## Table of lattice parameter c, density and mean nearest-neighbour distance for crystals of space group I-4 that contain sulfur

MACE-MPA-0+D3(BJ) calculations in MACE 0.3.16 supply the lattice parameter c, density and mean nearest-neighbour distance for the 9 crystals of space group I-4 that contain sulfur of this table. The column of mean atomic mass is taken from the formula of each crystal.

| crystal | c (Å) | density (g/cm³) | mean atomic mass (u) | mean nearest-neighbour distance (Å) |
|---|---|---|---|---|
| In2CdS4 | 11.2415 | 4.38 | 67.18 | 2.492 |
| GaTlCu2S4 | 10.8951 | 5.47 | 66.18 | 2.318 |
| GaInCu2S4 | 10.8474 | 4.63 | 54.98 | 2.314 |
| Cu2ZnSnS4 | 10.8006 | 4.67 | 54.93 | 2.308 |
| ZnGa2S4 | 10.3893 | 3.79 | 47.58 | 2.304 |
| ZrHfTiSiS8 | 12.7950 | 4.45 | 50.18 | 2.295 |
| Al2CuAuS4 | 10.4459 | 4.74 | 55.34 | 2.294 |
| AlGaCu2S4 | 10.4602 | 4.00 | 44.00 | 2.272 |
| GaCu2BS4 | 9.7958 | 4.36 | 41.98 | 2.064 |

A higher mean atomic mass mostly goes with a higher density. One exception is In2CdS4. It has a higher mean atomic mass than Cu2ZnSnS4, 67.18 u against 54.93 u, but a lower density, 4.38 g/cm³ against 4.67 g/cm³.

In2CdS4 is less dense than Cu2ZnSnS4 although its atoms are heavier. The reason is the larger volume per atom, 25.48 Å³ against 19.55 Å³, since density is the mean atomic mass divided by the volume per atom. Likewise, ZnGa2S4 does not follow the tendency relative to GaCu2BS4. Its mean atomic mass is higher (47.58 u against 41.98 u), and its density is nevertheless lower (3.79 g/cm³ against 4.36 g/cm³). ZnGa2S4 has heavier atoms than GaCu2BS4 and is still less dense. This follows from its larger volume per atom, 20.86 Å³ against 15.99 Å³, with density being mean atomic mass over volume per atom. For the 6 crystals that contain copper, the mean density comes to 4.64 g/cm³. For the others it comes to 4.21 g/cm³. With almost equal mean atomic mass, 67.18 u for In2CdS4 and 66.18 u for GaTlCu2S4, the two differ clearly in density: 4.38 g/cm³ against 5.47 g/cm³. The density ranges from 3.79 g/cm³ for ZnGa2S4 to 5.47 g/cm³ for GaTlCu2S4.